Sheets that contain sulfur: band gap, electron affinity and ionisation energy

The band gap, electron affinity and ionisation energy tabulated here were calculated for 10 sheets that contain sulfur. The calculations used PBE+rVV10L and were run in VASP 6.6.1. Prior to these calculations, all structures had been relaxed using PBE.

| crystal | band gap (eV) | electron affinity (eV) | ionisation energy (eV) |
|---|---|---|---|
| Bi2S3 | 1.1 | 5.4 | 6.48 |
| ZrHf3S8 | 1.2 | 5.2 | 6.43 |
| Bi4TeS5 | 1.0 | 5.3 | 6.34 |
| ZrTi3S8 | 0.2 | 5.7 | 5.96 |
| PtSeS | 1.4 | 4.5 | 5.91 |
| Y2Te2S | 0.7 | 5.0 | 5.70 |
| Bi4Te3S3 | 0.5 | 5.1 | 5.58 |
| Bi2Te2S | 0.9 | 4.6 | 5.51 |
| Zn3GeTeSe2S | 1.3 | 3.7 | 4.99 |
| P2Te2S | 0.7 | 3.9 | 4.57 |

There is a general tendency for the ionisation energy to be higher where the electron affinity is larger, although the pattern is not strict. One departure from the trend involves ZrTi3S8 and ZrHf3S8. The electron affinity is 5.7 eV for ZrTi3S8 and 5.2 eV for ZrHf3S8, whereas the ionisation energy is 5.96 eV and 6.43 eV respectively, so the ionisation energy of ZrTi3S8 is lower despite its larger electron affinity.